**Lattice parameter a and density across crystals of space group Cmmm**

Calculations with LDA+U, run in SIESTA, supply the lattice parameter a and density of the 14 crystals of space group Cmmm in the table. The mean atomic mass does not come from the calculations but follows directly from the formula.

```
crystal     mean atomic mass (u)  a (Å)  density (g/cm³)
Sr3Ti2SnO9                  41.4  5.565            5.624
SnSiO4                      35.1  6.229            5.923
MnPbO4                      54.4  6.573            7.834
Ca3Ti2SnO9                  31.9  5.502            4.482
HfGeO4                      52.5  6.465            8.066
SiGeO4                      27.5  6.017            5.355
Ba3ZrHf2O9                  66.9  5.845            7.873
Ti2SnPb3O9                  65.3  5.606            8.676
GeSnO4                      42.6  6.417            6.558
Ba3ZrSn2O9                  59.0  5.824            6.974
Ba3Ti2SnO9                  51.4  5.673            6.585
MnSnO4                      39.6  6.391            6.209
TiSiO4                      23.3  6.177            4.292
TiGeO4                      30.7  6.363            5.154
```

Across the table, the density and the lattice parameter a appear unrelated. At the top of the range in lattice parameter a stands MnPbO4 with 6.573 Å. At the bottom stands Ca3Ti2SnO9 with 5.502 Å. Of the crystals in the table, 6 contain titanium. Their mean lattice parameter a is 5.814 Å, against 6.220 Å for the remainder.

Calculations like these do not establish that every crystal here can be made. Several exist only on paper.